Films that contain strontium: surface energy and band gap

The table below lists the surface energy and band gap of 18 films that contain strontium, calculated with PBEsol in GPAW.

```
crystal           crystal structure    film  surface energy (J/m²)  band gap (eV)
SrCaF4(11-20)                  R-3m   7.9 Å                  0.553           5.73
SrHBr(100)                   P4/nmm  10.5 Å                  0.509           3.54
SrH2(001)                      Pnma  14.4 Å                  0.625           2.87
SrZn2Sb2(11-20)               P-3m1   4.5 Å                  0.476           1.22
SrAgSF(100)                  P4/nmm   4.0 Å                  0.656           1.22
SrCd2SbP(11-20)                P3m1   4.5 Å                  0.552           1.09
SrAl2GaAs(11-20)               P3m1   4.2 Å                  0.687           0.62
SrCdSbF(100)                 P4/nmm   4.4 Å                  0.545           0.40
SrGa4(100)                   I4/mmm   8.8 Å                  0.779           0.00
SrCu2Ge2(100)                I4/mmm   6.3 Å                  1.148           0.00
SrGa2CdPd(110)               P4/nmm   4.4 Å                  0.908           0.00
SrSnP(100)                   P4/nmm   8.6 Å                  0.768           0.00
SrZnCuGe2(100)                I-4m2   8.5 Å                  1.023           0.00
SrPdPtAs2(110)               P4/nmm   4.4 Å                  0.796           0.00
SrRu2As2(100)                I4/mmm   4.2 Å                  1.519           0.00
SrSi2(001)                   P4_332   6.5 Å                  0.940           0.00
SrZrPI(11-20)                   R3m   4.0 Å                  0.748           0.00
Ba3Sr(110)                    Fm-3m  13.7 Å                  0.369           0.00
```

Looking down the columns, the crystals with the higher surface energy usually have the smaller band gap. Compare SrAgSF(100) and Ba3Sr(110): the surface energy is higher for SrAgSF(100) (0.656 J/m², against 0.369 J/m²), but the band gap is larger (1.22 eV, against 0.00 eV). The 3 crystals that contain arsenic have a mean surface energy of 1.001 J/m², the others one of 0.707 J/m².